**Minimum optical phonon frequency, formation energy and maximum zone-centre phonon frequency without LO shift computed for crystals that contain carbon**

The table lists minimum optical phonon frequency, formation energy and maximum zone-centre phonon frequency without LO shift for 11 crystals that contain carbon, calculated with LDA in CP2K.

```
crystal,structure,min. optical phonon at Γ (cm⁻¹),formation energy (eV/atom),"max. phonon at Γ, no LO shift (cm⁻¹)"
GeSn2C,R3m,60.6,0.72,542.11
Ca2C,antifluorite,215.8,0.41,241.20
Ge3C,P-4m2,67.3,0.50,604.09
Si3C,P3m1,140.7,0.30,720.37
CuTe2C2N2,C2/m,-87.0,0.50,2148.31
Ti3InC,Pm-3m,170.5,-0.66,676.88
Si5C7,Amm2,-171.0,0.73,1319.79
Si2PbC3,I-4m2,165.8,0.43,775.59
GeC,P6_3/mmc,29.2,0.88,876.20
MoC,WC type,561.2,-0.19,625.02
Ge7C,P3m1,53.9,0.36,651.44
```

On the whole, minimum optical phonon frequency decreases as formation energy increases. Entries with a higher formation energy mostly show a lower minimum optical phonon frequency. The tendency does not hold for Ca2C compared with Si3C. Although the formation energy of Ca2C is higher (0.41 eV/atom against 0.30 eV/atom), its minimum optical phonon frequency, 215.8 cm⁻¹, is higher than the 140.7 cm⁻¹ of Si3C. Another exception occurs for Ge3C relative to Ge7C. Formation energy: 0.50 eV/atom for Ge3C, 0.36 eV/atom for Ge7C, so the formation energy of Ge3C is higher. Minimum optical phonon frequency: 67.3 cm⁻¹ for Ge3C, 53.9 cm⁻¹ for Ge7C, so the minimum optical phonon frequency of Ge3C is higher. Averaged over the 4 crystals that contain germanium, the formation energy is 0.61 eV/atom. Averaged over the rest, it is 0.22 eV/atom. Formation energy ranges from -0.66 eV/atom for Ti3InC to 0.88 eV/atom for GeC. A negative value in this table is to be read as an imaginary frequency. Where one occurs, the structure is not stable in the form considered.